Table of lattice parameter c and minimum optical phonon frequency for crystals with the wurtzite structure

Calculations with WC in GPAW 26.7.0 gave the lattice parameter c and minimum optical phonon frequency of 11 crystals with the wurtzite structure. The table shows the results. The mean atomic mass is set by the formula of each crystal. The calculations do not affect it.

| crystal | c (Å) | mean atomic mass (u) | min. optical phonon at Γ (cm⁻¹) |
|---|---|---|---|
| BP | 5.28 | 20.89 | 211 |
| AlP | 6.34 | 28.98 | 99 |
| GaP | 6.37 | 50.35 | 72 |
| SiGe | 6.46 | 50.36 | 66 |
| CdO | 5.65 | 64.20 | 54 |
| InN | 5.71 | 64.41 | 84 |
| CdS | 6.71 | 72.23 | 41 |
| InP | 6.80 | 72.90 | 50 |
| SiSn | 6.96 | 73.40 | 43 |
| GaSb | 7.10 | 95.74 | 35 |
| ZnTe | 7.03 | 96.49 | 39 |

The mean atomic mass and the minimum optical phonon frequency tend to move in opposite directions. A higher mean atomic mass usually goes with a lower minimum optical phonon frequency. An exception is InN. Its mean atomic mass of 64.41 u is higher than the 50.36 u of SiGe. Its minimum optical phonon frequency of 84 cm⁻¹ is higher than the 66 cm⁻¹ of SiGe.